Below are 9 crystals of two elements. For each, the maximum atomic spin moment, density of states near the Fermi level and Fermi velocity are given. The values come from LDA calculations in SIESTA. A relaxation with PBE preceded these calculations.

<table>
<tr><th>crystal</th><th>max. spin moment of an atom (μB)</th><th>DOS within 0.2 eV of the Fermi level (states/eV per atom)</th><th>mean Fermi velocity (×10⁵ m/s)</th></tr>
<tr><td>Ni3Sb (R-3m)</td><td>0.518</td><td>1.6</td><td>1.667</td></tr>
<tr><td>NiPd (P4/mmm)</td><td>0.741</td><td>1.8</td><td>2.616</td></tr>
<tr><td>FeSb (NiAs type)</td><td>1.401</td><td>1.1</td><td>2.759</td></tr>
<tr><td>Fe2Ni (CdI2 type)</td><td>2.466</td><td>1.0</td><td>2.864</td></tr>
<tr><td>FeCo (Cmmm)</td><td>2.583</td><td>1.0</td><td>3.317</td></tr>
<tr><td>FeNi (C2/m)</td><td>2.625</td><td>0.9</td><td>2.946</td></tr>
<tr><td>FeNi3 (Cu3Au type)</td><td>2.890</td><td>0.8</td><td>2.827</td></tr>
<tr><td>FePt (P4/mmm)</td><td>2.890</td><td>0.7</td><td>4.896</td></tr>
<tr><td>FeAu3 (C2/m)</td><td>3.074</td><td>0.8</td><td>3.533</td></tr>
</table>

There is a negative tendency. Where the density of states near the Fermi level is higher, the maximum atomic spin moment is mostly smaller. Not every pair fits. For FeAu3 the density of states near the Fermi level is 0.8 states/eV per atom and the maximum atomic spin moment is 3.074 μB. For FePt they are 0.7 states/eV per atom and 2.890 μB. The maximum atomic spin moment of FeAu3 is larger, although its density of states near the Fermi level is higher. The largest maximum atomic spin moment belongs to FeAu3, at 3.074 μB. The smallest maximum atomic spin moment belongs to Ni3Sb, at 0.518 μB.